### A table of density and minimum direct gap for crystals that contain rubidium

For each of 11 crystals that contain rubidium, the table shows the density and minimum direct gap. These are calculated values (PBE, CP2K).

```
crystal              density (g/cm³)  minimum direct gap (eV)
Rb2HfF6 (P-3m1)                  4.7                      7.2
Rb2SiF6 (Fm-3m)                  3.2                      7.0
Cs2RbF3 (I4/mmm)                 4.2                      5.3
Cs2RbLaCl6 (Fm-3m)               2.8                      4.8
Rb2CO3 (P6_3/mcm)                3.5                      3.6
Rb3NbO8 (I-42m)                  3.7                      2.9
Rb2SrPbBr6 (P2_1/c)              3.9                      2.6
CsRbTiCl6 (F-43m)                2.8                      2.2
Rb4SnO4 (P-1)                    4.0                      2.1
Rb2PdCl6 (Fm-3m)                 3.1                      1.2
Rb2SnBr6 (Fm-3m)                 3.8                      1.0
```

Crystals that contain chlorine (3 of them) average 2.9 g/cm³ in density, against 3.9 g/cm³ for the remainder. There is no obvious link between the density and the minimum direct gap here.